For 12 vanadium-doped crystals, we compute the change in volume per atom and distance to the site's neighbours with SevenNet-l3i5, using SevenNet, and collect the results in the table below.

| crystal | crystal structure | defect | change in volume (%) | mean distance to neighbours (Å) |
|---|---|---|---|---|
| TiAl | C2/m | V-doped, cell of 36 atoms | −0.654 | 2.824 |
| Cu | fcc | V-doped, cell of 27 atoms | 1.728 | 2.587 |
| ZrPtSi | half-Heusler | V-doped, cell of 24 atoms | −1.824 | 2.490 |
| BaSnO3 | cubic perovskite | V-doped, cell of 40 atoms | −1.492 | 2.015 |
| SrZrO3 | cubic perovskite | V-doped, cell of 40 atoms | −2.275 | 2.003 |
| SnO2 | P4_2/mnm | V-doped, cell of 24 atoms | −2.095 | 1.990 |
| TiO2 | P4_2/mnm | V-doped, cell of 24 atoms | −0.147 | 1.974 |
| SnSe2O6 | Pa-3 | V-doped, cell of 36 atoms | −3.143 | 1.961 |
| TiSiO4 | Cmmm | V-doped, cell of 24 atoms | −0.482 | 1.958 |
| WO3 | Cmcm | V-doped, cell of 32 atoms | −0.395 | 1.922 |
| TeSO6 | R-3 | V-doped, cell of 32 atoms | −0.939 | 1.915 |
| ReWO6 | P4/mbm | V-doped, cell of 32 atoms | −0.623 | 1.909 |

Sorting the crystals by change in volume per atom does not bring the distance to the site's neighbours into any clear order. The largest distance to the site's neighbours we find is that of V-doped TiAl, 2.824 Å, and the smallest distance to the site's neighbours is that of V-doped ReWO6, 1.909 Å. For the distance to the site's neighbours, we find a mean of 1.961 Å among the 9 crystals that contain oxygen and a mean of 2.634 Å among the others.